### Calculated bulk modulus, effective electron mass and shear modulus for crystals that contain niobium

The table holds the bulk modulus, effective electron mass and shear modulus of 18 crystals that contain niobium. All values are my own calculations with PBE, run in the unnamed plane-wave code.

```
crystal,structure,bulk modulus (GPa),electron mass (mₑ),shear modulus (GPa)
NbAu3Se2S2,Cmm2,33.4,0.2,17.9
NbAu3SeS3,R3m,34.5,0.2,18.5
Li2TaNbO6,P4/m,146.8,0.5,99.0
TaNb3N4,Pmm2,318.6,0.5,237.1
Li2TaNbO6,R-3,141.8,0.6,98.1
BaNbSbO6,P312,82.9,0.7,34.3
Li2NbBiO6,R-3,118.8,0.7,74.6
Nb2O5,Pbam,21.9,1.0,20.1
Sc2TaNbO8,Cmmm,184.7,1.0,92.2
TaNb3O10,Pm,21.4,1.2,20.8
ScNbO4,C2/c,145.9,1.5,48.0
TaNbP2O10,P4mm,98.9,1.6,58.0
NbVZnCdO7,P1,77.3,1.8,27.5
Y2TaNbO8,P1,145.3,1.8,75.4
Sc2TaNbO8,P2,171.7,2.0,67.8
LuNbGe2O8,I-4m2,181.0,2.0,79.3
YNbO4,P2_1,131.4,2.0,69.9
Lu2TaNbO8,P2,94.3,3.4,43.0
```

The 15 crystals that contain oxygen have a mean effective electron mass of 1.5 mₑ, the others one of 0.3 mₑ. Knowing the effective electron mass of a crystal in this table tells me little about its bulk modulus.